Comparison of point defects in crystals that contain cobalt by distance to the site's neighbours and change in volume per atom

We calculate distance to the site's neighbours and change in volume per atom for 9 point defects in crystals that contain cobalt with SevenNet-l3i5, using SevenNet 0.13.0, and list them below.

```
crystal  crystal structure                      defect  mean distance to neighbours (Å)  change in volume (%)
CoIr                P4/nmm                    6.25% Mn                            2.614                 -1.36
CoCu2               I4/mmm                      25% Fe                            2.531                 -0.13
TaCo2          cubic Laves  Ni-doped, cell of 24 atoms                            2.385                  0.02
Co7Rh3                P3m1                    4.76% Fe                            2.548                  0.15
AlFeCo2            Heusler  Ga-doped, cell of 32 atoms                            2.479                  0.22
CoNi2               I4/mmm  Cu-doped, cell of 27 atoms                            2.491                  0.66
FeCo3B4                 Pm  Cu-doped, cell of 32 atoms                            2.187                  0.84
FeCo5                   Cm                       5% Ru                            2.482                  1.37
BeCo             CsCl type  Fe-doped, cell of 32 atoms                            2.330                  1.55
```

Across the table, distances to the site's neighbours and changes in volume per atom mostly move in opposite directions. Exceptions exist, among them Cu-doped CoNi2 and Ni-doped TaCo2. The distance to the site's neighbours of Cu-doped CoNi2 is larger (2.491 Å versus 2.385 Å), while its change in volume per atom is larger (0.66 % versus 0.02 %). At the top in change in volume per atom stands Fe-doped BeCo with 1.55 %, at the bottom CoIr with 6.25% Mn with -1.36 %.